This table gives the volume per atom and formation energy of 15 crystals that contain yttrium. The values come from PBE calculations run in CP2K. Unlike the other columns, the mean atomic mass is fixed by the formula.

\begin{tabular}{lrrr}
\hline
crystal & mean atomic mass (u) & volume per atom (Å³) & formation energy (eV/atom) \\
\hline
LaYPt4Sn4 (P4mm) & 148.3 & 23.206 & -0.723 \\
LaYPt4Si4 (P4mm) & 112.0 & 18.010 & -1.084 \\
Lu3YMg2 (C2) & 110.4 & 28.126 & 0.068 \\
La3YO6 (Cm) & 60.2 & 16.118 & -3.358 \\
YP (zinc blende) & 59.9 & 31.100 & -1.163 \\
YAlInP3 (I4mm) & 53.9 & 20.501 & -0.562 \\
Y2ScInN4 (Pmmm) & 49.2 & 13.729 & -1.263 \\
Y2HfGeO7 (Cm) & 49.2 & 15.409 & -3.063 \\
Y2Ga3N5 (Immm) & 45.7 & 12.137 & -0.599 \\
Y3GaO6 (R3) & 43.2 & 13.451 & -3.040 \\
YNbO4 (Imm2) & 41.0 & 22.248 & -3.020 \\
YAl2InN4 (P-42m) & 39.2 & 13.716 & -0.935 \\
YSc2N3 (I4/mmm) & 36.8 & 12.713 & -1.868 \\
Y2Al3N5 (Immm) & 32.9 & 11.385 & -1.148 \\
Y2Si2O7 (C2/m) & 31.5 & 13.344 & -3.210 \\
\hline
\end{tabular}

In most cases, the crystal with the higher mean atomic mass also has the larger volume per atom. Some pairs break this pattern. Against the trend, the volume per atom of Y2ScInN4 is smaller than that of YNbO4, at 13.729 Å³ against 22.248 Å³. This holds although the mean atomic mass of Y2ScInN4 is higher, at 49.2 u against 41.0 u. Likewise, LaYPt4Si4 runs against the tendency when compared with YP. Its mean atomic mass of 112.0 u is higher than the 59.9 u of YP. Its volume per atom of 18.010 Å³ is smaller than the 31.100 Å³ of YP. The mean volume per atom is 12.736 Å³ for the 5 crystals that contain nitrogen. It is 20.151 Å³ for the remaining crystals.